**Computed band gaps for crystals of space group Imma**

I computed the band gaps for 14 crystals of space group Imma with mBJ, using VASP, and collect the results in the following table. All structures were first relaxed with r2SCAN, and I used them as they were. I obtained the mean atomic mass from the formula of each crystal, not from the calculations.

```
crystal   mean atomic mass (u)  band gap (eV)
NbSbTe4                    121            0.0
NbBiTe4                    135            0.0
GeSn3Se4                    93            0.7
Ca3SiSe                     45            0.8
Ca3SiS                      36            1.0
WMoO6                       47            1.0
AlBiO3                      57            2.6
SrSnO3                      51            3.1
AlInCdO4                    45            3.3
ZnAlInO4                    39            4.1
LaAlO3                      43            4.4
ScAlO3                      24            4.7
YScO3                       36            4.8
YAlO3                       33            5.6
```

In the series ScAlO3 4.7 eV, YAlO3 5.6 eV, LaAlO3 4.4 eV, one element moves down its group, but the band gap does not change in one direction. In most cases, the crystal with the larger band gap has the lower mean atomic mass. Not every pair follows this. For AlInCdO4 the band gap is 3.3 eV and for Ca3SiS it is 1.0 eV, so AlInCdO4 has the larger band gap, yet the mean atomic mass of AlInCdO4, 45 u, is higher than that of Ca3SiS, 36 u. The same happens for AlBiO3 and Ca3SiSe. Of the two, AlBiO3 has the larger band gap (2.6 eV, compared with 0.8 eV for Ca3SiSe), and still its mean atomic mass, 57 u, is higher than the 45 u I get for Ca3SiSe. The 9 crystals that contain oxygen have a mean band gap of 3.7 eV. For the others the mean is 0.5 eV.